### Results for nitrogen-doped crystals: distance to the site's neighbours and change in volume per atom

Below, the distance to the site's neighbours and change in volume per atom are listed for 17 nitrogen-doped crystals. These values were obtained from calculations with MACE-MPA-0 in MACE 0.3.16.

| crystal | crystal structure | defect | mean distance to neighbours (Å) | change in volume (%) |
|---|---|---|---|---|
| YTaO4 | P2/c | N-doped, cell of 24 atoms | 1.870 | 1.78 |
| SiO2 | I-42d | N-doped, cell of 24 atoms | 1.644 | 1.31 |
| SrTiO3 | P4/mmm | N-doped, +1% biaxial strain in the (001) plane, cell of 30 atoms | 1.904 | 0.91 |
| Sr2RuO4 | I4/mmm | N-doped, cell of 35 atoms | 1.848 | 0.78 |
| Al2O3 | R-3 | N-doped, cell of 40 atoms | 1.903 | 0.54 |
| MgZn2O3 | P6_3mc | N-doped, cell of 36 atoms | 1.987 | 0.47 |
| GaInO3 | P6_3/mmc | N-doped, cell of 30 atoms | 1.922 | 0.30 |
| Tl2CO | P3m1 | N-doped, cell of 36 atoms | 2.344 | 0.01 |
| Si7C | P-4m2 | N-doped, cell of 32 atoms | 2.073 | -0.01 |
| SnO2 | I4_1/amd | N-doped, cell of 30 atoms | 2.035 | -0.07 |
| Ta4NbC4 | I4/m | N-doped, cell of 36 atoms | 2.220 | -0.29 |
| TiTaC2 | R-3m | N-doped, cell of 28 atoms | 2.221 | -0.34 |
| ZrTi3O8 | P2 | N-doped, cell of 24 atoms | 2.070 | -0.44 |
| MgZnO2 | Amm2 | N-doped, −0.5% biaxial strain in the (10-10) plane, cell of 32 atoms | 2.023 | -0.58 |
| Ti4Al2BC | P-3m1 | N-doped, cell of 32 atoms | 2.096 | -0.62 |
| PtS | P4_2/mmc | N-doped, +1.5% biaxial strain in the (001) plane, cell of 32 atoms | 2.149 | -1.35 |
| Si3Ge | R-3m | N-doped, cell of 32 atoms | 2.046 | -3.70 |

The change in volume per atom and the distance to the site's neighbours broadly run in opposite directions: the crystals with a larger change in volume per atom mostly have a smaller distance to the site's neighbours. Against this tendency, N-doped Tl2CO has a larger change in volume per atom than N-doped Si3Ge (0.01 % against -3.70 %) and still a larger distance to the site's neighbours (2.344 Å against 2.046 Å).

The tendency is also broken by N-doped Si7C and N-doped MgZnO2. Although a larger change in volume per atom is found for N-doped Si7C (-0.01 %, compared with -0.58 % for N-doped MgZnO2), its distance to the site's neighbours, 2.073 Å, is larger than the 2.023 Å of N-doped MgZnO2. Of all crystals listed, N-doped YTaO4 has the largest change in volume per atom, at 1.78 %, and N-doped Si3Ge the smallest, at -3.70 %. The 11 crystals that contain oxygen have a mean change in volume per atom of 0.46 %, and the others one of -1.05 %.